## Calculated band gaps for crystals of space group Cc

The table below lists the band gaps of 11 crystals of space group Cc, calculated with r2SCAN in GPAW 26.7.0. Unlike the other columns, the mean atomic mass is taken from the formula rather than from the calculations.

| crystal | mean atomic mass (u) | band gap (eV) |
|---|---|---|
| TiSiO4 | 23.32 | 4.577 |
| Si3Ge3N8 | 29.59 | 4.081 |
| SiGeSnO6 | 35.05 | 3.480 |
| SiGeSnS6 | 45.75 | 2.136 |
| AlAgTeS | 73.63 | 1.928 |
| GaInS3 | 56.14 | 1.804 |
| SiGeSnSe6 | 77.03 | 1.559 |
| AlIn3As4 | 83.89 | 0.610 |
| SiGeSnTe6 | 109.45 | 0.526 |
| Cu2GeS3 | 49.32 | 0.434 |
| GaCuHg2Se3S | 100.43 | 0.000 |

The smallest band gap is obtained for GaCuHg2Se3S (0.000 eV) and the largest band gap for TiSiO4 (4.577 eV). A larger band gap mostly goes together with a lower mean atomic mass in this table. An exception is found for SiGeSnSe6 and Cu2GeS3: SiGeSnSe6 has the larger band gap of the two (1.559 eV against 0.434 eV), yet its mean atomic mass is higher (77.03 u against 49.32 u). Averaged over the 6 crystals that contain silicon, the band gap comes to 2.727 eV, while the other crystals give a mean of 0.955 eV.